# Calculated band gap and density of crystals that contain gallium

The table lists 19 crystals that contain gallium with their band gap and density. All values were calculated with PBE+D3(BJ) in GPAW. PBE+D3(BJ) usually gives band gaps that are smaller than measured values.

| crystal | band gap (eV) | density (g/cm³) |
|---|---|---|
| Ga2Hg2TeSe3 (P3m1) | 0.00 | 6.960 |
| GaCuI4 (C2/m) | 0.00 | 5.781 |
| GaInCu2Se4 (I-4) | 0.00 | 5.626 |
| GaInSb2 (P-4m2) | 0.00 | 5.618 |
| Ga3BiP2 (I-4m2) | 0.00 | 5.550 |
| Ga2SbAs (P-4m2) | 0.00 | 5.385 |
| GaAs (zinc blende) | 0.39 | 5.183 |
| Ga3InSe4 (Cm) | 0.58 | 5.165 |
| Ga6TeSe5 (Cm) | 0.66 | 5.105 |
| AlGaTe2 (P3m1) | 0.44 | 4.863 |
| Ga2TeS (P-6m2) | 0.00 | 4.858 |
| Al2GaSb3 (I-4m2) | 0.80 | 4.675 |
| Ga2AsP (P3m1) | 0.85 | 4.658 |
| Ga2AsP (R3m) | 0.91 | 4.654 |
| AlGa3Se4 (P3m1) | 1.16 | 4.625 |
| AlGaSbP (P3m1) | 0.29 | 4.265 |
| Al7GaTe4Se4 (R3m) | 0.59 | 4.123 |
| GaAgCl4 (C2/m) | 1.88 | 3.856 |
| Li5GaTeN2 (P4/mmm) | 0.41 | 3.172 |

Crystals with a higher density mostly have a smaller band gap. Ga6TeSe5 and AlGaSbP go against this. Ga6TeSe5 has a higher density (5.105 g/cm³ against 4.265 g/cm³), yet its band gap is larger (0.66 eV against 0.29 eV).